## Formation energy and mean nearest-neighbour distance across crystals of space group I-42m

This table covers 11 crystals of space group I-42m. Their formation energy and mean nearest-neighbour distance were calculated in ABINIT at the PBEsol level. No calculation is needed for the mean atomic mass, which the formula fixes.

```
crystal     formation energy (eV/atom)  mean nearest-neighbour distance (Å)  mean atomic mass (u)
In4SbAs3                         -0.16                               2.6597                 100.7
Ga4Bi2SbP                        -0.06                               2.5122                 106.2
Al4SbAs3                         -0.34                               2.4849                  56.8
Ga4SbAs3                         -0.25                               2.4763                  78.2
Cu2AgSbSe4                       -0.12                               2.4351                  84.1
Cu2AgAsSe4                       -0.09                               2.4079                  78.2
TiAg4S4                          -0.48                               2.4006                  67.5
AlGa3P4                          -0.45                               2.3590                  45.0
Cu2AgPSe4                        -0.12                               2.3453                  72.7
Ba6SiGeO10                       -2.75                               2.1346                  60.3
SrCaTi2O6                        -3.26                               2.0551                  31.9
```

The largest mean nearest-neighbour distance in the table belongs to In4SbAs3 (2.6597 Å), the smallest to SrCaTi2O6 (2.0551 Å). On the whole, entries whose mean atomic mass is higher also show a larger mean nearest-neighbour distance. Compare Cu2AgAsSe4 and Al4SbAs3: Cu2AgAsSe4 has the higher mean atomic mass, 78.2 u against 56.8 u, yet its mean nearest-neighbour distance of 2.4079 Å is smaller than the 2.4849 Å found for Al4SbAs3.